Computed band gaps for crystals of space group Pmc2_1

We calculated the band gaps of 14 crystals of space group Pmc2_1 with HSE06, using VASP 6.6.1, and the results are given below. The structures had been relaxed beforehand with PBEsol. The mean atomic mass followed directly from the chemical formula.

```
crystal	mean atomic mass (u)	band gap (eV)
BaNa2CdSb2	89.9	0.68
Na2SrCdSb2	81.6	0.89
Cd2TeSe	107.8	1.46
AlInAs2	72.9	1.62
GaAlAs2	61.6	1.78
GaAlP2	39.7	2.18
LiTeH	45.2	2.81
TaVO5	44.6	3.00
ScGaN2	35.7	3.69
LaNbO4	49.3	4.15
NaHS	18.7	4.29
HfSnO4	60.2	4.37
GaAlN2	31.2	4.38
LiHS	13.3	4.68
```

LiHS had the largest band gap, 4.68 eV, and BaNa2CdSb2 the smallest, 0.68 eV. As a tendency, crystals with a larger band gap showed a lower mean atomic mass. HfSnO4 and GaAlP2 went against this. HfSnO4 had the larger band gap, 4.37 eV against 2.18 eV, but its mean atomic mass, 60.2 u, was higher than the 39.7 u of GaAlP2. Another pair that did not follow the tendency was LaNbO4 and TaVO5. LaNbO4 had the larger band gap (4.15 eV versus 3.00 eV), but its mean atomic mass was higher, at 49.3 u against 44.6 u. Taken as a group, the 3 crystals that contain cadmium averaged 1.01 eV in band gap, the remaining ones 3.36 eV. For GaAlN2 4.38 eV, GaAlP2 2.18 eV, GaAlAs2 1.78 eV, the band gap went down with each step down the group. Although NaHS and HfSnO4 were nearly equal in band gap (4.29 eV, 4.37 eV), the mean atomic mass was 18.7 u for NaHS and 60.2 u for HfSnO4.